The table lists the change in volume per atom, distance to the site's neighbours and density of states near the Fermi level of 18 point defects in crystals that contain carbon, calculated with PBE in the unnamed plane-wave code.

```
crystal,crystal structure,defect,change in volume (%),mean distance to neighbours (Å),DOS within 0.4 eV of the Fermi level (states/eV per atom)
TaVC2,P4/mmm,"Ti-doped, cell of 32 atoms",-0.8,2.14,0.481
Hf2W2C3,R-3m,"Cl-doped, cell of 28 atoms",3.3,2.54,0.476
Hf8C5,R-3m,"Ti-doped, cell of 26 atoms",-0.9,2.17,0.411
TiNbInC,P-6m2,"N-doped, cell of 32 atoms",-0.4,2.15,0.410
NbMo2CN2,P3m1,"P-doped, cell of 24 atoms",3.5,2.34,0.354
Ta3Nb2C5,R-3m,11.1% Hf,0.7,2.27,0.329
Ta3AlC2,P6_3/mmc,16.7% Fe,-0.1,2.97,0.312
Re2C,P6_3/mmc,"S-doped, cell of 24 atoms",2.7,2.27,0.285
TaSi3Ge2C2,Pm,25% B,7.1,1.95,0.285
Ta3CN2,Amm2,"Ti-doped, cell of 36 atoms",-0.4,2.18,0.262
ZnSiCS,R3m,"As-doped, cell of 28 atoms",10.0,2.29,0.240
Zr4WC5,R-3m,"Ti-doped, cell of 40 atoms",-0.8,2.26,0.240
TaSi5C6,P3m1,"N-doped, cell of 48 atoms",-0.4,1.95,0.205
Si13C3,Pm,7.69% Sb,6.8,2.55,0.200
Ge2Sn3C,P3m1,"Sb-doped, cell of 24 atoms",0.8,2.67,0.198
Ge2Sn2C,Cm,25% In,-1.4,2.26,0.149
Si8GeC7,Pm,6.25% P,-0.3,1.89,0.135
Si3Ge2SnC2,P3m1,"B-doped, cell of 32 atoms",0.3,1.99,0.102
```

Here the density of states near the Fermi level says little about the distance to the site's neighbours. For the 3 crystals that contain tin, the mean density of states near the Fermi level is 0.150 states/eV per atom. For the rest it is 0.308 states/eV per atom.